The rows hold 6 crystals that contain cadmium. Their minimum direct gaps are calculated values, obtained with PBEsol+U in Quantum ESPRESSO 7.5. All crystal structures had been relaxed with PBE before these calculations. The mean atomic mass was not computed. It is read off the chemical formula.

\begin{tabular}{lrrr}
\hline
crystal & structure & minimum direct gap (eV) & mean atomic mass (u) \\
\hline
CdTe & wurtzite & 0.5 & 120.00 \\
ZnCdTe2 & R3m & 0.5 & 108.25 \\
ZnCdSe2 & R3m & 0.5 & 83.93 \\
CdZnS2 & R3m & 1.1 & 60.48 \\
CdTiO3 & R3c & 2.5 & 41.65 \\
V2CdO6 & C2/m & 2.7 & 34.48 \\
\hline
\end{tabular}

Crystals with a larger minimum direct gap tend to have a lower mean atomic mass. Of the crystals, 3 contain zinc. Their mean minimum direct gap is 0.7 eV, against 1.9 eV for the others.